We calculated the mean nearest-neighbour distance, ionisation energy and surface energy of 8 films with (001) faces with PBE, using the unnamed code. The values are collected below.

```
crystal      crystal structure    film  mean nearest-neighbour distance (Å)  ionisation energy (eV)  surface energy (J/m²)
SrMoO4(001)             I4_1/a  12.2 Å                               1.9153                   7.170                   0.38
TaInO4(001)               P2/c   5.2 Å                               1.9161                   6.927                   1.10
Al2O3(001)                C2/m  11.0 Å                               1.7779                   6.551                   1.41
MgSiO3(001)               C2/m  22.2 Å                               1.7067                   6.018                   1.44
MgO(001)             rock salt  17.0 Å                               2.1214                   5.224                   0.88
RuS2(001)                 Pnnm   9.0 Å                               2.2330                   4.917                   1.40
KSbSe2(001)               P2/c  12.5 Å                               2.7563                   4.828                   0.11
PbS(001)             rock salt  12.1 Å                               2.7451                   4.508                   0.14
```

The mean nearest-neighbour distance mostly runs against the ionisation energy. A crystal whose ionisation energy is higher usually has a smaller mean nearest-neighbour distance. SrMoO4(001) and MgSiO3(001) break the pattern. SrMoO4(001) has the higher ionisation energy, 7.170 eV to 6.018 eV, but its mean nearest-neighbour distance is larger, 1.9153 Å to 1.7067 Å. Similar ionisation energies do not imply similar mean nearest-neighbour distances: RuS2(001) and KSbSe2(001) have ionisation energies of 4.917 eV and 4.828 eV but mean nearest-neighbour distances of 2.2330 Å and 2.7563 Å. The ionisation energy is highest for SrMoO4(001) and lowest for PbS(001), with values of 7.170 eV and 4.508 eV.